# Density and mean nearest-neighbour distance of crystals that contain rhodium

We calculate the density and mean nearest-neighbour distance of 17 crystals that contain rhodium with LDA, running Quantum ESPRESSO 7.5, and collect the results in this table. We derive the mean atomic mass from the chemical formula, not from the calculations.

<table>
<tr><th>crystal</th><th>structure</th><th>density (g/cm³)</th><th>mean nearest-neighbour distance (Å)</th><th>mean atomic mass (u)</th></tr>
<tr><td>CaRh2Si2</td><td>I4/mmm</td><td>6.3</td><td>2.503</td><td>60.41</td></tr>
<tr><td>Na4HgRh2Si</td><td>R3m</td><td>6.5</td><td>2.632</td><td>65.81</td></tr>
<tr><td>CaRh2P2</td><td>I4/mmm</td><td>6.8</td><td>2.429</td><td>61.57</td></tr>
<tr><td>In2Cu3RhO6</td><td>C2/m</td><td>6.9</td><td>1.879</td><td>51.60</td></tr>
<tr><td>InCu3Rh2O6</td><td>C2/m</td><td>7.1</td><td>1.866</td><td>50.61</td></tr>
<tr><td>Sc2AgRh</td><td>P4/mmm</td><td>7.3</td><td>2.808</td><td>75.17</td></tr>
<tr><td>CuRhO2</td><td>R-3m</td><td>7.3</td><td>1.857</td><td>49.61</td></tr>
<tr><td>MgRh</td><td>CsCl type</td><td>7.5</td><td>2.639</td><td>63.61</td></tr>
<tr><td>ScRh</td><td>CsCl type</td><td>7.8</td><td>2.731</td><td>73.93</td></tr>
<tr><td>LaRh2Si2</td><td>I4/mmm</td><td>7.9</td><td>2.537</td><td>80.18</td></tr>
<tr><td>RhSb3</td><td>Im-3</td><td>8.0</td><td>2.591</td><td>117.05</td></tr>
<tr><td>Mn3RhN</td><td>Pm-3m</td><td>9.4</td><td>1.991</td><td>56.35</td></tr>
<tr><td>Al3NiPtRh</td><td>P4mm</td><td>9.5</td><td>2.519</td><td>72.94</td></tr>
<tr><td>ScRh3</td><td>Cu3Au type</td><td>10.4</td><td>2.715</td><td>88.42</td></tr>
<tr><td>Al3PtRhIr</td><td>P4mm</td><td>11.8</td><td>2.576</td><td>95.19</td></tr>
<tr><td>RhRu3</td><td>P-6m2</td><td>12.8</td><td>2.607</td><td>101.53</td></tr>
<tr><td>Pt3Rh</td><td>P4/mmm</td><td>19.9</td><td>2.699</td><td>172.04</td></tr>
</table>

The data show a tendency for the mean nearest-neighbour distance to follow the mean atomic mass, so crystals with a higher mean atomic mass mostly show a larger mean nearest-neighbour distance. RhSb3 breaks the pattern relative to ScRh. Its mean atomic mass is higher (117.05 u against 73.93 u), while its mean nearest-neighbour distance is smaller (2.591 Å against 2.731 Å). The table's largest mean nearest-neighbour distance belongs to Sc2AgRh (2.808 Å), its smallest to CuRhO2 (1.857 Å).